We ran PET-OMat-S calculations in UPET 0.3.1 on 6 crystals of four elements, and what you see in the table are the resulting density, volume per atom, formation energy and elastic constant C11.

| crystal | density (g/cm³) | volume per atom (Å³) | formation energy (eV/atom) | C11 (GPa) |
|---|---|---|---|---|
| Ti6CrSiC4 (P-6m2) | 4.754 | 12.088 | -0.69 | 347.8 |
| Al7Co2Cu3Ru2 (P4mm) | 6.429 | 12.906 | -0.45 | 208.3 |
| TiTaNb2Ni8 (R3m) | 9.522 | 12.849 | -0.24 | 321.6 |
| TiAl3Co3W (P-4m2) | 7.621 | 13.331 | -0.20 | 175.3 |
| NaInB2C2 (P-3m1) | 4.555 | 11.146 | 0.18 | 441.0 |
| ZrHfAlCu (F-43m) | 8.124 | 18.407 | 0.19 | 69.0 |

If you sort by volume per atom, you'll see that the density mostly goes up along with it, so a larger volume per atom tends to come with a higher density. Against the trend, TiAl3Co3W has a larger volume per atom than TiTaNb2Ni8, 13.331 Å³ against 12.849 Å³, and a density that is lower, 7.621 g/cm³ against 9.522 g/cm³. Density is the mean atomic mass divided by the volume per atom. With the mass in u and the volume in Å³, multiplying by 1.6605 gives g/cm³.